Calculated formation energy and density of states near the Fermi level for crystals that contain aluminium

For 11 crystals that contain aluminium, the table reports the formation energy and density of states near the Fermi level, computed at the PBE level in SIESTA 5.4.2. The mean atomic mass is determined by the formula and is therefore independent of the method used.

```
crystal,formation energy (eV/atom),DOS within 0.2 eV of the Fermi level (states/eV per atom),mean atomic mass (u)
Al3Sn (I4/mmm),0.1759,0.432,49.91
Zn2Al5 (C2/m),0.0175,0.375,37.95
TiAl2Ag (P3m1),-0.0531,0.946,52.43
Al2NiCu (P3m1),-0.0976,0.447,44.05
Al4Ni (I4/m),-0.1889,0.407,33.32
TiNbAl5W (P4/mmm),-0.2303,0.543,57.44
TiAl2CoCu2 (Amm2),-0.2809,0.530,47.98
Zr3Al (Cu3Au type),-0.3028,0.749,75.16
Al3CoCu (P3m1),-0.4039,0.278,40.69
CaAl2GaAs (P3m1),-0.4214,0.218,47.74
Al3CoNiPt (P4mm),-0.7249,0.521,65.61
```

- TiAl2Ag shows the highest density of states near the Fermi level in the set, 0.946 states/eV per atom, while CaAl2GaAs shows the lowest, 0.218 states/eV per atom.
- As a tendency, the mean atomic mass is higher for crystals whose density of states near the Fermi level is higher.
- The tendency does not hold for Al4Ni and CaAl2GaAs. Although the density of states near the Fermi level of Al4Ni is higher (0.407 states/eV per atom compared with 0.218 states/eV per atom), its mean atomic mass, 33.32 u, is lower than that of CaAl2GaAs, 47.74 u.
- TiAl2CoCu2 and Al3CoNiPt have nearly the same density of states near the Fermi level (0.530 states/eV per atom and 0.521 states/eV per atom) but clearly different values of the mean atomic mass (47.98 u and 65.61 u).